## Defect formation energy and maximum shift of a host atom computed for point defects in crystals that contain indium

For this table I ran SevenNet with SevenNet-l3i5 on 10 point defects in crystals that contain indium and took their defect formation energy and maximum shift of a host atom from the output.

| crystal | crystal structure | defect | defect formation energy (eV) | max. shift of a host atom (Å) |
|---|---|---|---|---|
| Y2InN3 | I4/mmm | Y-on-In antisite, cell of 30 atoms | -4.0 | 0.04 |
| In4CN3 | Pm-3m | C vacancy, cell of 31 atoms | -3.2 | 0.13 |
| AlInO3 | R3m | Al-on-In antisite, cell of 35 atoms | -3.1 | 0.21 |
| Ga4In2Sb3P3 | Pmm2 | O interstitial, cell of 25 atoms | -1.6 | 0.46 |
| GaInO3 | C2/m | Li interstitial, cell of 31 atoms | -0.9 | 0.29 |
| Ga2InAu2 | P6_3/mmc | Au-on-Ga antisite, cell of 30 atoms | 0.4 | 0.17 |
| AlGaIn2N4 | Pm | Ga-on-Al antisite, cell of 32 atoms | 1.6 | 0.07 |
| Sc4InN5 | R-3m | N vacancy (site 2 of 3), cell of 29 atoms | 2.0 | 0.12 |
| Sc2GaInO6 | Cm | Ga-on-Sc antisite (site 2 of 2), cell of 30 atoms | 4.1 | 0.36 |
| Al3InO6 | R3 | In-on-Al antisite (site 1 of 3), cell of 40 atoms | 4.7 | 0.21 |

I can't find any clear relation between defect formation energy and maximum shift of a host atom in this table. I get the largest maximum shift of a host atom for the O interstitial in Ga4In2Sb3P3 (0.46 Å) and the smallest maximum shift of a host atom for the Y-on-In antisite in Y2InN3 (0.04 Å). These are neutral defects, with energies referred to the pure elements for the atoms added or removed.